Data on Young's modulus, density, Debye temperature and Grüneisen parameter for crystals that contain strontium

The table lists Young's modulus, density, Debye temperature and Grüneisen parameter for 10 crystals that contain strontium, calculated with PBEsol in VASP 6.6.1.

| crystal | Young's modulus (GPa) | density (g/cm³) | elastic Debye temperature (K) | Grüneisen parameter at 300 K |
|---|---|---|---|---|
| Sr2FeH6 (Fm-3m) | 87 | 3.97 | 441 | 1.317 |
| SrCuP (P6_3/mmc) | 122 | 5.01 | 382 | 1.478 |
| SrHCl (P4/nmm) | 65 | 3.64 | 332 | 1.608 |
| Sr2WMoO8 (I-4) | 86 | 5.58 | 332 | 1.172 |
| SrRh2 (cubic Laves) | 120 | 8.79 | 286 | 2.065 |
| SrMg2 (P6_3/mmc) | 43 | 2.48 | 281 | 1.318 |
| Sr4H4Br3Cl (I4mm) | 57 | 4.27 | 280 | 1.615 |
| SrAs (P-62m) | 64 | 4.51 | 253 | 1.270 |
| SrCa3 (Cu3Au type) | 19 | 2.00 | 183 | 1.030 |
| BaSr (CsCl type) | 15 | 3.40 | 117 | 0.926 |

BaSr has the lowest Debye temperature in the table, at 117 K. The highest Debye temperature, 441 K, is found for Sr2FeH6. Where the Debye temperature is higher, the Young's modulus is mostly higher as well. An exception is SrMg2: its Debye temperature is higher than that of SrAs (281 K against 253 K), but its Young's modulus is lower (43 GPa against 64 GPa). For the 3 entries that contain hydrogen, the mean Debye temperature is 351 K, compared with 262 K for all other entries.